**Distance to the site's neighbours, change in volume per atom and substitution energy of germanium-doped crystals**

For 9 germanium-doped crystals, the distance to the site's neighbours, change in volume per atom and substitution energy given below were calculated with MACE-MPA-0, using MACE 0.3.16.

| crystal | crystal structure | defect | mean distance to neighbours (Å) | change in volume (%) | substitution energy (eV) |
|---|---|---|---|---|---|
| AlGaPN | Pm | Ge-doped, cell of 32 atoms | 2.4844 | 5.5 | 2.3 |
| Sc4C3 | I-43d | Ge-doped, cell of 28 atoms | 2.5394 | 4.3 | 0.8 |
| ZnTe | wurtzite | Ge-doped, cell of 36 atoms | 2.8666 | 0.9 | 1.5 |
| RuSi | P2_13 | Ge-doped, cell of 32 atoms | 2.7458 | 0.7 | 0.8 |
| PdRuSi4 | R-3m | Ge-doped, cell of 24 atoms | 2.7525 | 0.5 | 0.3 |
| Ir | fcc | Ge-doped, cell of 27 atoms | 2.7294 | 0.2 | 0.5 |
| AlCo2Si2 | P-3m1 | Ge-doped, cell of 45 atoms | 2.3675 | -0.1 | 1.0 |
| InTe | rock salt | Ge-doped, cell of 32 atoms | 3.0862 | -0.8 | 0.5 |
| Li6PtPb2 | P-62m | Ge-doped, cell of 27 atoms | 2.8620 | -3.2 | -0.2 |

The change in volume per atom is largest for Ge-doped AlGaPN, at 5.5 %, and smallest for Ge-doped Li6PtPb2, at -3.2 %. The table shows a tendency for the change in volume per atom to rise with the substitution energy. Contrary to this tendency, the change in volume per atom of Ge-doped AlCo2Si2 (-0.1 %) is smaller than that of Ge-doped PdRuSi4 (0.5 %), even though the substitution energy of Ge-doped AlCo2Si2 (1.0 eV) is higher than that of Ge-doped PdRuSi4 (0.3 eV).

All defects are neutral, and their energies refer to atoms exchanged with the pure elements.